The following table gives the calculated longitudinal speed of sound, density and Poisson's ratio of 7 crystals that contain phosphorus. The calculations were carried out with PET-MAD-S 1.6 in UPET.

```
crystal        structure  longitudinal speed of sound (km/s)  density (g/cm³)  Poisson's ratio
GaBAsP              P3m1                                 6.4             4.61            0.215
MoAsP                 Cm                                 6.1             6.99            0.220
Al6Sb2AsP3            Pm                                 5.9             3.35            0.258
Ga5In3P8            P3m1                                 5.4             4.39            0.264
Na3Sc3Ag6AsP5         P3                                 4.6             5.38            0.276
Ba4Cu4SbAsP2        Imm2                                 4.1             5.82            0.253
Ga2In2BiSbP2        P3m1                                 3.6             5.64            0.309
```

Crystals with a higher Poisson's ratio tend to have a lower longitudinal speed of sound. The tendency does not hold for Ga5In3P8 and Ba4Cu4SbAsP2. Here Ga5In3P8 has the higher Poisson's ratio (0.264, against 0.253 for Ba4Cu4SbAsP2), but its longitudinal speed of sound, 5.4 km/s, is higher than the 4.1 km/s found for Ba4Cu4SbAsP2. Averaged over the 3 crystals that contain antimony, the Poisson's ratio amounts to 0.273. For the rest of the table the corresponding mean is 0.244. The values of the Poisson's ratio extend from 0.215, obtained for GaBAsP, up to 0.309, obtained for Ga2In2BiSbP2.